### Band gaps for a set of crystals that contain caesium

This section collects band gaps for 10 crystals that contain caesium. The values are results of PBE calculations carried out with FLEUR. Before these calculations, all structures were relaxed with r2SCAN. The mean atomic mass listed in the table is not a calculated result. It follows directly from the chemical formula. Calculations of this kind do not show whether all of these crystals can be made, and some of them exist only on paper.

| crystal | structure | mean atomic mass (u) | band gap (eV) |
|---|---|---|---|
| Cs2PbPBr | Cmmm | 117 | 0.0 |
| CsTlBr3 | Fm-3m | 115 | 0.4 |
| CsMnI3 | P6_3/mmc | 114 | 1.8 |
| Cs2AgBiBr6 | Fm-3m | 106 | 1.3 |
| Cs2AgAuO2 | C2/m | 100 | 1.5 |
| Cs2AgSbBr6 | Fm-3m | 97 | 0.8 |
| CsAgO | Cmcm | 86 | 1.5 |
| Cs3Mg3Br5Cl4 | P-1 | 68 | 4.1 |
| Cs2TiCl6 | Fm-3m | 58 | 2.3 |
| CsMgCl3 | R-3m | 53 | 5.0 |

There is a general tendency for the mean atomic mass to be lower in crystals whose band gap is larger. An exception is found in CsMnI3 and Cs2AgSbBr6. The band gap is 1.8 eV for CsMnI3 and 0.8 eV for Cs2AgSbBr6, so CsMnI3 has the larger band gap, while its mean atomic mass, 114 u, is higher than that of Cs2AgSbBr6, 97 u. The mean band gap is 1.0 eV for the crystals outside the group of 3 that contain chlorine, and 3.8 eV within that group. At the upper end of the band gap column stands CsMgCl3 with 5.0 eV. At the lower end stands Cs2PbPBr with 0.0 eV.